**A look at band gaps in crystals that contain indium**

What follows are the calculated band gaps of 19 crystals that contain indium. The method was MVS, and the program was VASP 6.6.1. A separate method, r2SCAN, was used to relax the structures first. The mean atomic mass comes from the formula alone, not from the calculations.

```
crystal,structure,band gap (eV),mean atomic mass (u)
AlInO3,R3c,3.553,38
Al2GaIn2N5,R3m,1.383,42
ScInN2,I4_1/amd,2.336,47
Al2GaIn2P5,R3m,1.842,51
AlInP2,Pmn2_1,2.211,51
Al2InAsP2,P3m1,1.987,51
Ti2InN,R3m,0.000,56
YInN2,I4_1/amd,2.105,58
GaInAg2S4,I-42m,1.417,66
Al2GaIn2As5,R3m,1.610,73
In5AsP4,Imm2,1.706,77
LuInN2,I4_1/amd,1.951,79
InCu4Sn,F-43m,0.000,81
ZnInAsSe,R3m,1.523,84
Al2GaIn2Sb5,R3m,1.156,96
In5Sb3As2,Imm2,1.049,109
InAg3,Cu3Au type,0.000,110
InPd,CsCl type,0.000,111
In2Pd,antifluorite,0.000,112
```

Moving one element down its group yields the series Al2GaIn2N5 1.383 eV, Al2GaIn2P5 1.842 eV, Al2GaIn2As5 1.610 eV, Al2GaIn2Sb5 1.156 eV. The band gap changes direction somewhere along it. Look down the table, and a pattern appears. A higher mean atomic mass generally goes with a smaller band gap. The tendency does not hold for ZnInAsSe and Ti2InN. Of the two, ZnInAsSe has the higher mean atomic mass, at 84 u compared with 56 u. But its band gap of 1.523 eV is larger than the 0.000 eV of Ti2InN.